## Computed density, minimum direct gap and volume per atom of crystals that contain lead

The table gives density, minimum direct gap and volume per atom of 10 crystals that contain lead. These are calculated values, obtained with HSE06 in the unnamed plane-wave code.

| crystal | density (g/cm³) | minimum direct gap (eV) | volume per atom (Å³) |
|---|---|---|---|
| SnPb4TeSe4 (R3m) | 7.72 | 0.6 | 29.9 |
| PbS (rock salt) | 7.47 | 0.9 | 26.6 |
| Pb2TeSe (C2/m) | 8.06 | 1.0 | 32.0 |
| TiPbS3 (P4mm) | 4.73 | 1.3 | 24.7 |
| SiPbO4 (F-43m) | 3.48 | 3.0 | 23.8 |
| BaTi2PbO6 (Pmm2) | 7.00 | 3.4 | 12.7 |
| ZrAl2PbO6 (R32) | 7.15 | 3.9 | 10.4 |
| ZrSnPb2O6 (Pmm2) | 8.46 | 4.0 | 14.1 |
| SiPbO3 (cubic perovskite) | 9.28 | 4.2 | 10.1 |
| PbF2 (Pnma) | 8.17 | 5.9 | 16.6 |

The minimum direct gap ranges from 0.6 eV for SnPb4TeSe4 to 5.9 eV for PbF2. In most cases, a larger minimum direct gap goes with a smaller volume per atom.

PbF2 and ZrAl2PbO6 do not fit. With 5.9 eV against 3.9 eV, PbF2 has the larger minimum direct gap. Its volume per atom, 16.6 Å³, is nonetheless larger than that of ZrAl2PbO6, 10.4 Å³. The 5 crystals that contain oxygen have a mean minimum direct gap of 3.7 eV. The others average 1.9 eV.